### Computed maximum atomic spin moment, density of states near the Fermi level and degree of spin polarisation near the Fermi level for a set of crystals that contain cobalt

For 12 crystals that contain cobalt, the maximum atomic spin moment, density of states near the Fermi level and degree of spin polarisation near the Fermi level were calculated with r2SCAN, using Quantum ESPRESSO. The results are gathered in the table below. The crystal structures were relaxed beforehand with PBEsol, a different method from the one used for these values. The mean atomic mass in the table is not a result of the calculations. It follows directly from the formula.

| crystal | structure | max. spin moment of an atom (μB) | mean atomic mass (u) | DOS within 0.2 eV of the Fermi level (states/eV per atom) | degree of spin polarisation (%) |
|---|---|---|---|---|---|
| CoO | rock salt | 2.602 | 37.5 | 1.758 | 100 |
| YCo5 | P6/mmm | 1.885 | 63.9 | 1.122 | 77 |
| CoNi3 | C2/m | 2.046 | 58.8 | 1.101 | 76 |
| BeCo | CsCl type | 0.752 | 34.0 | 0.861 | 75 |
| Co7Rh3 | P3m1 | 2.187 | 72.1 | 0.840 | 44 |
| MnFe5Co2Ni2 | P4/mmm | 3.208 | 56.9 | 0.791 | 66 |
| CoPt | P4/mmm | 2.198 | 127.0 | 0.750 | 66 |
| Co2B | I4/mcm | 1.451 | 42.9 | 0.568 | 65 |
| NbCoNiRu | Pmmm | 1.454 | 77.9 | 0.559 | 51 |
| MnCoNiPt | Pmmm | 3.711 | 91.9 | 0.540 | 35 |
| MnCoNiPd | Pmm2 | 3.774 | 69.7 | 0.533 | 51 |
| MnCoB2 | Pmn2_1 | 2.380 | 33.9 | 0.339 | 47 |

Among the crystals in the table, CoO has the highest degree of spin polarisation near the Fermi level (100 %), and MnCoNiPt has the lowest degree of spin polarisation near the Fermi level (35 %). Crystals with a higher degree of spin polarisation near the Fermi level tend to have a higher density of states near the Fermi level as well. We should not read too much into this tendency. For Co2B the degree of spin polarisation near the Fermi level is 65 % and for Co7Rh3 it is 44 %, so Co2B has the higher degree of spin polarisation near the Fermi level. Its density of states near the Fermi level, however, is lower, at 0.568 states/eV per atom against 0.840 states/eV per atom. A further exception is MnCoB2 compared with MnCoNiPt: its degree of spin polarisation near the Fermi level is higher (47 % against 35 %), yet its density of states near the Fermi level is lower (0.339 states/eV per atom against 0.540 states/eV per atom). If we take the 4 crystals that contain manganese, their mean degree of spin polarisation near the Fermi level is 50 %. For the remaining crystals it is 69 %. These results do not establish that each crystal can be made. A few of them exist only as entries on paper.